What follows are the calculated band gaps of 11 crystals that contain arsenic. The method was HSE06@PBE, and the program was GPAW. These calculations start from structures relaxed with PBEsol. The calculations did not produce the mean atomic mass. It follows from the formula of each crystal.

<table>
<tr><th>crystal</th><th>structure</th><th>mean atomic mass (u)</th><th>band gap (eV)</th></tr>
<tr><td>Li6BiAsO8</td><td>P2</td><td>28.3</td><td>3.64</td></tr>
<tr><td>PbSbAsO6</td><td>P-31c</td><td>55.5</td><td>3.22</td></tr>
<tr><td>Al3As2P</td><td>Imm2</td><td>43.6</td><td>2.10</td></tr>
<tr><td>Al4AsP3</td><td>I-42m</td><td>34.5</td><td>2.10</td></tr>
<tr><td>Al6GaInAs2P6</td><td>Cm</td><td>42.6</td><td>2.09</td></tr>
<tr><td>Ga3As2P</td><td>I-4m2</td><td>65.0</td><td>1.71</td></tr>
<tr><td>Al2Ga2SbAsP2</td><td>C2</td><td>56.5</td><td>1.62</td></tr>
<tr><td>CsLu2AsC</td><td>P4mm</td><td>114.0</td><td>1.35</td></tr>
<tr><td>Na2MgZnAs2</td><td>P-4m2</td><td>47.6</td><td>1.31</td></tr>
<tr><td>CsY2AsC</td><td>P4mm</td><td>79.5</td><td>1.12</td></tr>
<tr><td>K2Be2BiAs</td><td>P-6m2</td><td>63.4</td><td>0.85</td></tr>
</table>

Of all the crystals here, Li6BiAsO8 has the largest band gap, at 3.64 eV. K2Be2BiAs has the smallest, at 0.85 eV. Crystals with a larger band gap tend to have a lower mean atomic mass. PbSbAsO6 and Al6GaInAs2P6 go against this tendency. PbSbAsO6 has the larger band gap, 3.22 eV against 2.09 eV. Yet its mean atomic mass is higher, 55.5 u against 42.6 u. A similar case involves Ga3As2P and Na2MgZnAs2. Here Ga3As2P has the larger band gap of the two, 1.71 eV compared with 1.31 eV. But its mean atomic mass, 65.0 u, is higher than the 47.6 u found for Na2MgZnAs2.